**Table of formation energy and volume per atom for crystals that contain selenium**

The table lists the formation energy and volume per atom of 10 crystals that contain selenium, all calculated with MACE-MPA-0 in MACE 0.3.16.

| crystal | structure | formation energy (eV/atom) | volume per atom (Å³) |
|---|---|---|---|
| CaZrSeO2 | P4/mmm | −2.52 | 19.10 |
| CrAgSeS | R3m | −0.41 | 20.23 |
| CuSe | Cmcm | −0.15 | 20.26 |
| Zr5Se3S | Cm | −1.19 | 21.95 |
| ScGa2InSe6 | Imm2 | −0.72 | 26.44 |
| SnPb5Se2S4 | Cmmm | −0.53 | 27.89 |
| TaNbSe5 | C2/m | −0.43 | 28.28 |
| MgCdSe2 | R3m | −0.94 | 28.66 |
| Y2MgSe4 | spinel | −1.72 | 28.79 |
| MgCdHg8Se10 | P3m1 | −0.36 | 30.59 |

The volume per atom does not follow the formation energy in any clear way across these crystals. The formation energy is highest for CuSe and lowest for CaZrSeO2: −0.15 eV/atom against −2.52 eV/atom.